# Volume per atom, band gap and density for crystals that contain boron

The following table contains calculated volume per atom, band gap and density for 7 crystals that contain boron. All calculations used PBEsol and were run in VASP.

```json
[
  {"crystal": "Sc3BN4 (P3m1)", "volume per atom (Å³)": 12.335, "band gap (eV)": 1.9, "density (g/cm³)": 3.394},
  {"crystal": "AlGa2BP4 (P3m1)", "volume per atom (Å³)": 17.995, "band gap (eV)": 0.6, "density (g/cm³)": 3.474},
  {"crystal": "MgB2C2 (P-3m1)", "volume per atom (Å³)": 7.347, "band gap (eV)": 2.0, "density (g/cm³)": 3.162},
  {"crystal": "InBP2 (P3m1)", "volume per atom (Å³)": 17.707, "band gap (eV)": 0.0, "density (g/cm³)": 4.398},
  {"crystal": "CoNi2B3 (Cmcm)", "volume per atom (Å³)": 7.747, "band gap (eV)": 0.0, "density (g/cm³)": 7.457},
  {"crystal": "AlBAs2 (Pmn2_1)", "volume per atom (Å³)": 17.863, "band gap (eV)": 0.3, "density (g/cm³)": 4.361},
  {"crystal": "Al4B3As6N (R3m)", "volume per atom (Å³)": 17.045, "band gap (eV)": 0.0, "density (g/cm³)": 4.202}
]
```

The band gap and the density are inversely correlated in this set: a larger band gap is mostly accompanied by a lower density. The trend does not hold for AlBAs2 and Al4B3As6N. The band gap is larger for AlBAs2 (0.3 eV) than for Al4B3As6N (0.0 eV), but the density of AlBAs2, 4.361 g/cm³, is higher than the 4.202 g/cm³ of Al4B3As6N.

The band gaps reported here, obtained with PBEsol, are likely to be somewhat smaller than the measured values.